Calculated electronic permittivities of crystals of two elements

For 11 crystals of two elements, the electronic permittivities were calculated with PBE. The calculations were run in Quantum ESPRESSO 7.5, and the results are collected in the table below. Each crystal structure had first been relaxed using LDA. The mean atomic mass is not a calculated result. It follows directly from the chemical formula.

| crystal | structure | electronic relative permittivity | mean atomic mass (u) |
|---|---|---|---|
| TiO2 | Fd-3m | 3.172 | 26.62 |
| Li3N | P6_3/mmc | 5.335 | 8.71 |
| HfO2 | P4_2/nmc | 4.949 | 70.16 |
| SnO2 | P4_2/nmc | 5.229 | 50.24 |
| AlN | wurtzite | 4.489 | 20.49 |
| MgF2 | rutile | 2.019 | 20.77 |
| SnO2 | P3_221 | 4.235 | 50.24 |
| SiO2 | P3_221 | 2.507 | 20.03 |
| HfO2 | P4_2/mnm | 4.527 | 70.16 |
| GaN | wurtzite | 5.637 | 41.87 |
| SiC | P6_3mc | 7.034 | 20.05 |

The mean atomic mass and the electronic permittivity appear to vary independently of each other within this set. With mean atomic masses of 20.03 u and 20.05 u, SiO2 and SiC are close in mean atomic mass. In electronic permittivity they are far apart, at 2.507 and 7.034.